# Hydrogen interstitials: density of states near the Fermi level and maximum shift of a host atom

We calculated the density of states near the Fermi level and maximum shift of a host atom of 14 hydrogen interstitials with PBEsol in VASP 6.6.1, and the results are listed below.

```
crystal,crystal structure,defect,DOS within 0.4 eV of the Fermi level (states/eV per atom),max. shift of a host atom (Å)
HfTaNbC3,P3m1,"H interstitial, cell of 25 atoms",0.279,0.1
Zr3CN2,P-3m1,"H interstitial, cell of 25 atoms",0.281,0.1
Hf2NbN3,Immm,"H interstitial, cell of 31 atoms",0.293,0.1
Al12Mo,Im-3,"H interstitial, cell of 27 atoms",0.305,0.0
NbB2,P6/mmm,"H interstitial, cell of 25 atoms",0.319,0.0
SnP,rock salt,"H interstitial, cell of 33 atoms",0.326,0.3
AlNi,CsCl type,"H interstitial, cell of 33 atoms",0.386,0.1
Al,hcp,"H interstitial, cell of 37 atoms",0.404,0.1
Al4CuRu,I422,"H interstitial, cell of 25 atoms",0.450,0.1
Ir2RuWO8,Cmm2,"H interstitial, cell of 25 atoms",0.457,0.3
YSe,rock salt,"H interstitial, cell of 33 atoms",0.483,0.2
Rb,bcc,"H interstitial, cell of 33 atoms",0.843,0.3
Ti2AuPt,P4/mmm,"H interstitial, cell of 33 atoms",1.062,0.1
Ti3Sb,Pm-3n,"H interstitial, cell of 33 atoms",1.420,0.0
```

The density of states near the Fermi level ranges from 0.279 states/eV per atom for the H interstitial in HfTaNbC3 up to 1.420 states/eV per atom for the H interstitial in Ti3Sb. Knowing the maximum shift of a host atom of a crystal here tells you little about its density of states near the Fermi level.